Band gaps of crystals of space group C2/m that contain oxygen

With LDA (VWN) in FLEUR MaX-R8.1, the band gaps were calculated for 6 crystals of space group C2/m that contain oxygen. The table collects the results. These calculations start from structures that had already been relaxed with r2SCAN. Of the listed quantities, only the mean atomic mass is not a calculated result, since the formula fixes it.

| crystal | band gap (eV) | mean atomic mass (u) |
|---|---|---|
| Si3GeO8 | 3.945 | 24 |
| Si3SnO8 | 3.403 | 28 |
| AlInO3 | 2.446 | 38 |
| Na2LaYO4 | 3.811 | 42 |
| AlGa2Ag3O6 | 0.958 | 49 |
| In2O3 | 0.826 | 56 |

The largest band gap in the table belongs to Si3GeO8, at 3.945 eV, and the smallest to In2O3, at 0.826 eV. Crystals with a larger band gap mostly have a lower mean atomic mass, though not every pair follows this. One exception is Na2LaYO4: its band gap is larger than that of Si3SnO8 (3.811 eV against 3.403 eV), yet its mean atomic mass is higher, at 42 u against 28 u. The band gaps here come from LDA (VWN), which usually gives smaller values than are measured.